We ran r2SCAN+D4 calculations in the unnamed plane-wave code for 6 nitrogen vacancies. The table shows the resulting outward shift of the neighbours and maximum shift of a host atom.

| crystal | crystal structure | defect | mean outward shift of neighbours (Å) | max. shift of a host atom (Å) |
|---|---|---|---|---|
| AlN | zinc blende | N vacancy, cell of 53 atoms | −0.005 | 0.005 |
| InN | rock salt | N vacancy, cell of 31 atoms | 0.015 | 0.015 |
| Ga5InN6 | P3m1 | N vacancy (site 5 of 6), cell of 47 atoms | −0.036 | 0.129 |
| AlGa3AsN3 | P3m1 | N vacancy (site 3 of 6), cell of 47 atoms | −0.073 | 0.235 |
| GaInN2 | R3m | N vacancy (next to 3 Ga and 1 In), cell of 27 atoms | 0.047 | 0.344 |
| AlGa6P4N3 | R3m | N vacancy (site 2 of 3), cell of 55 atoms | −0.023 | 0.367 |

In outward shift of the neighbours, the N vacancy in AlGa3AsN3 sits at the bottom with −0.073 Å. The N vacancy in GaInN2 sits at the top with 0.047 Å. We see no clear link between the maximum shift of a host atom and the outward shift of the neighbours here. Of the crystals, 3 contain indium. Their mean outward shift of the neighbours is 0.009 Å, against −0.034 Å for the others.